Crystals that contain tin: minimum direct gaps

With PBE0 in the unnamed code, the minimum direct gaps were calculated for 13 crystals that contain tin. The table collects the results. Before these calculations, the crystal structures had been relaxed with PBE. Unlike the other columns, the mean atomic mass was not calculated but taken from the formula.

\begin{tabular}{lrrr}
\hline
crystal & structure & minimum direct gap (eV) & mean atomic mass (u) \\
\hline
MgSnO3 & C2/m & 4.44 & 38.2 \\
HfSnO4 & I4\_1/amd & 4.79 & 60.2 \\
ZrSn2Pb3O9 & P-3m1 & 4.75 & 72.9 \\
SiSn & R3m & 1.56 & 73.4 \\
TiSnPb2O6 & P4/mmm & 3.79 & 67.7 \\
SnSiO4 & Cmmm & 4.36 & 35.1 \\
KLaSn2O6 & P4/mmm & 3.93 & 51.1 \\
SnO2 & rutile & 3.05 & 50.2 \\
TaAlSn2O6 & P4/mmm & 2.91 & 54.1 \\
HfSn3O8 & Pm & 4.71 & 55.2 \\
SrSn2PbO6 & I-42m & 3.91 & 62.8 \\
SnPbO3 & cubic perovskite & 4.63 & 74.8 \\
Ca2TiSnO6 & P4/mmm & 4.73 & 34.3 \\
\hline
\end{tabular}

The largest minimum direct gap in the table belongs to HfSnO4, at 4.79 eV, and the smallest to SiSn, at 1.56 eV. Sorting the entries by mean atomic mass does not put them in any recognisable order of minimum direct gap. For SiSn the mean atomic mass is 73.4 u, for SnPbO3 it is 74.8 u, almost the same. The minimum direct gap differs clearly, with 1.56 eV for SiSn and 4.63 eV for SnPbO3. These results say nothing about whether each crystal can be made. A number of them exist only on paper.